## Computed density, effective hole mass and effective electron mass, crystals that contain copper

The table lists the density, effective hole mass and effective electron mass of 12 crystals that contain copper, calculated with LDA in VASP.

```
crystal             density (g/cm³)  hole mass (mₑ)  electron mass (mₑ)
LiLa4CuO8 (Cmmm)                7.2            1.68                 2.9
CdCu2O4 (I4_1/amd)              6.2            1.61                 2.4
Cu2O (Pn-3m)                    6.5            0.31                 1.0
CuH (wurtzite)                  7.2            0.44                 0.4
CuBiSO (P4/nmm)                 8.7            0.62                 0.2
ZnCu2SiS4 (I-42m)               4.2            0.47                 0.2
Cu5AgCl6 (P3m1)                 4.8            0.87                 0.2
CuI (P3m1)                      6.5            0.54                 0.2
MgCu2SiSe3S (Cm)                4.6            0.38                 0.1
NaCuS (P4/nmm)                  4.2            0.31                 0.1
ZnCu2SiSe4 (I-42m)              5.5            0.18                 0.1
AlInCu2Te4 (I-4)                5.9            0.14                 0.1
```

Most crystals with a larger effective electron mass also show a larger effective hole mass. One exception is Cu2O against CuBiSO: Cu2O has the larger effective electron mass (1.0 mₑ against 0.2 mₑ), yet its effective hole mass is smaller (0.31 mₑ against 0.62 mₑ). With LDA, volumes usually come out slightly below measured values, which makes densities slightly too high.